**Comparing density and volume per atom across crystals that contain hydrogen**

We calculated density and volume per atom for 14 crystals that contain hydrogen. The method was PBE and the program was CP2K 2026.2. The results are collected in the table below. One column needs no calculation at all. The mean atomic mass comes straight from the chemical formula. The volumes here come from PBE. Such volumes are usually a little too large, so the densities are a little too low.

| crystal | structure | mean atomic mass (u) | density (g/cm³) | volume per atom (Å³) |
|---|---|---|---|---|
| SrAlSiH | P3m1 | 35.9 | 3.10 | 19.2 |
| MgH4Cl2O2 | C2/m | 14.6 | 1.75 | 13.8 |
| SrHF | half-Heusler | 35.9 | 3.53 | 16.9 |
| VH2 | fluorite | 17.7 | 4.72 | 6.2 |
| HfTeH2 | P4/mmm | 77.0 | 6.09 | 21.0 |
| ZnHF | half-Heusler | 28.5 | 4.62 | 10.2 |
| PbH2 | fluorite | 69.7 | 7.46 | 15.5 |
| Ag2PdH4 | I4/mmm | 46.6 | 7.04 | 11.0 |
| CaHF | half-Heusler | 20.0 | 2.42 | 13.7 |
| LaYH2O4 | P-1 | 36.7 | 4.89 | 12.5 |
| BaGaGeH | P3m1 | 70.2 | 5.22 | 22.3 |
| SrGaGeH | P3m1 | 57.7 | 4.78 | 20.1 |
| NaCuPdH4 | I-4m2 | 28.1 | 4.47 | 10.5 |
| HfTeHF | Pmmm | 81.5 | 6.03 | 22.4 |

Sorting the rows by mean atomic mass reveals a pattern. Crystals whose mean atomic mass is higher tend to have a volume per atom that is larger, though not in every case. ZnHF and MgH4Cl2O2 go against this tendency. ZnHF has the higher mean atomic mass of the two (28.5 u and 14.6 u), but its volume per atom of 10.2 Å³ is smaller than that of MgH4Cl2O2, which is 13.8 Å³.